The table below gives Poisson's ratio and band gap for 10 crystals that contain strontium, calculated with PBEsol using VASP.

```
crystal                    Poisson's ratio  band gap (eV)
SrCa2F6 (P-3m1)                       0.30            7.0
Sr3HfTi2O9 (P-3m1)                    0.25            2.2
Sr3MgO4 (Pm-3m)                       0.23            2.0
SrSnO3 (cubic perovskite)             0.25            1.3
NaSrAs (half-Heusler)                 0.27            1.3
Cs5Sr2Sb3 (I4/mmm)                    0.26            0.4
SrZn2As2 (P-3m1)                      0.27            0.3
SrAlSn (P6_3/mmc)                     0.20            0.0
Sr2PbO3 (Immm)                        0.27            0.0
SrMg (CsCl type)                      0.25            0.0
```

In this table the band gap and the Poisson's ratio show no clear relation. Of the crystals listed, SrCa2F6 has the highest Poisson's ratio (0.30) and SrAlSn the lowest (0.20).